We report the calculated density of states near the Fermi level and work function of 12 films that contain tantalum. All values come from PBE runs in CP2K 2026.2. The structures used here were obtained from an earlier relaxation with PBEsol.

| crystal | crystal structure | film | DOS within 0.2 eV of the Fermi level (states/eV per atom) | work function (eV) |
|---|---|---|---|---|
| TaNb(010) | Cmmm | 13.9 Å | 1.3 | 4.799 |
| Ta2Co9Mo(0001) | R-3m | 12.3 Å | 1.3 | 4.706 |
| TaNb3Mo2(11-20) | P-3m1 | 6.8 Å | 1.0 | 4.682 |
| TiTaAl2(110) | Pmmm | 9.3 Å | 0.9 | 4.572 |
| Ta2MoSi6(001) | C222 | 13.1 Å | 0.6 | 4.121 |
| TaMo4(0001) | – | 14 Å, Mo at the surface | 0.7 | 3.941 |
| Ta2W3Si10(110) | – | 11 Å, Ta at the surface | 0.5 | 3.927 |
| TaMo(100) | Cmmm | 9.6 Å | 1.2 | 3.840 |
| TaVC2(110) | P4/mmm | 4.3 Å | 0.5 | 3.690 |
| Ta2NbC3(001) | I4/mmm | 6.7 Å | 0.4 | 3.661 |
| Ta2C(10-10) | CdI2 type | 10.7 Å | 0.7 | 3.657 |
| YTaSi2(010) | Pmc2_1 | 15.9 Å | 0.5 | 3.294 |

- In most cases, the work function is larger where the density of states near the Fermi level is higher.
- Compared with Ta2W3Si10(110), Ta2C(10-10) has a higher density of states near the Fermi level, 0.7 states/eV per atom against 0.5 states/eV per atom, and nevertheless a smaller work function, 3.657 eV against 3.927 eV.
- The largest work function belongs to TaNb(010) (4.799 eV), the smallest to YTaSi2(010) (3.294 eV).